Calculated volume per atom and density of crystals that contain oxygen

Listed in the table are the volume per atom and density of 17 crystals that contain oxygen, computed with MACE-MPA-0+D3(BJ) using the MACE code.

| crystal | structure | volume per atom (Å³) | density (g/cm³) |
|---|---|---|---|
| Cd2Bi2BrClO4 | Pm | 19.62 | 7.0 |
| Ge2SnO6 | C222 | 18.45 | 3.6 |
| BaSrO4 | Cmmm | 15.89 | 5.0 |
| Na3VO4 | I-42m | 14.85 | 2.6 |
| Sr3Nb2CdO9 | P-3m1 | 14.29 | 5.5 |
| TlCu7O4 | P2/m | 14.11 | 7.0 |
| KYHf2O6 | Amm2 | 13.79 | 7.0 |
| Zr3HfO8 | Cmmm | 13.00 | 6.2 |
| Sr3HfTi2O9 | P4/mmm | 12.72 | 5.9 |
| Na2TaNbO6 | R3m | 12.64 | 5.5 |
| NaNbO3 | P4/mbm | 12.19 | 4.5 |
| CaYGaO4 | I4mm | 12.07 | 5.2 |
| SrTiO3 | P4mm | 12.05 | 5.1 |
| YbGdAl2O6 | P-3m1 | 11.95 | 6.7 |
| YTa3O9 | Pnma | 11.76 | 8.4 |
| ZnCu2O4 | I4_1/amd | 11.31 | 5.4 |
| Zr2HfTiO8 | Amm2 | 11.07 | 6.7 |

YTa3O9 stands out with the highest density in the table (8.4 g/cm³), while the lowest density belongs to Na3VO4 (2.6 g/cm³). We looked for a connection between density and volume per atom in these data but found none that is clear. Density follows directly from two numbers: the mean atomic mass and the volume per atom. Dividing the first, in u, by the second, in Å³, and multiplying by 1.6605 gives g/cm³. Averaged over the 3 crystals that contain sodium, the density is 4.2 g/cm³. For the remaining crystals the average is 6.0 g/cm³. In density, BaSrO4 and SrTiO3 hardly differ (5.0 g/cm³ and 5.1 g/cm³). In volume per atom, on the other hand, they are clearly different (15.89 Å³ and 12.05 Å³).